# Results for the minimum direct gap, ionisation energy and electron affinity of films that contain lead

The table lists the minimum direct gap, ionisation energy and electron affinity of 9 films that contain lead, calculated with LAK in VASP 6.6.1. Prior to these calculations, the structures were relaxed with r2SCAN.

```
crystal,crystal structure,film,minimum direct gap (eV),ionisation energy (eV),electron affinity (eV)
SnPbTe2(110),P4/mmm,9.5 Å,0.38,3.992,3.61
SnPbTeSe(100),P4/nmm,4.4 Å,1.39,4.655,3.41
Cd2Pb3Se5(010),C2/m,12.0 Å,1.57,4.841,3.33
Cd4PbS5(010),C2/m,7.8 Å,1.60,5.284,3.99
Pb3Se2S(11-20),P-3m1,8.5 Å,1.70,4.751,3.17
HgPbS2(11-20),R3m,8.2 Å,2.02,5.413,3.59
Li2GePbS4(100),I-42m,16.2 Å,2.45,6.615,4.27
PbHBrO(100),Pnma,3.6 Å,3.32,6.264,3.21
PbF2(010),Pnma,3.9 Å,5.16,7.105,1.94
```

- The minimum direct gap ranged from 0.38 eV for SnPbTe2(110) to 5.16 eV for PbF2(010).
- The ionisation energy tended to rise with the minimum direct gap.
- The comparison of Pb3Se2S(11-20) with Cd2Pb3Se5(010) ran counter to this: a minimum direct gap of 1.70 eV against 1.57 eV came with an ionisation energy of 4.751 eV against 4.841 eV, so the ionisation energy of Pb3Se2S(11-20) was lower.